The band gap and mean nearest-neighbour distance of crystals that contain magnesium

The table below holds the band gap and mean nearest-neighbour distance of 9 crystals that contain magnesium. All values were calculated with r2SCAN in the unnamed code.

```
crystal      structure  band gap (eV)  mean nearest-neighbour distance (Å)
MgZn4CdO6           Cm           1.24                                1.981
MgHgS2             R3m           1.13                                2.481
MgCd2S3         Cmc2_1           2.31                                2.481
MgIn3             R-3m           0.00                                3.245
LaMgAg2        Heusler           0.00                                3.133
Sr2MgB2O6         C2/m           5.45                                1.660
Ca5MgSe6            Cm           3.53                                2.727
MgZn3Se2S2          C2           2.53                                2.384
Mg2CdHg2Te5      I-4m2           0.90                                2.815
```

As a tendency, crystals whose mean nearest-neighbour distance is larger have a smaller band gap. The tendency does not hold for Ca5MgSe6 and MgZn4CdO6: the mean nearest-neighbour distance of Ca5MgSe6 is larger (2.727 Å against 1.981 Å), but its band gap, 3.53 eV, is larger than that of MgZn4CdO6, 1.24 eV.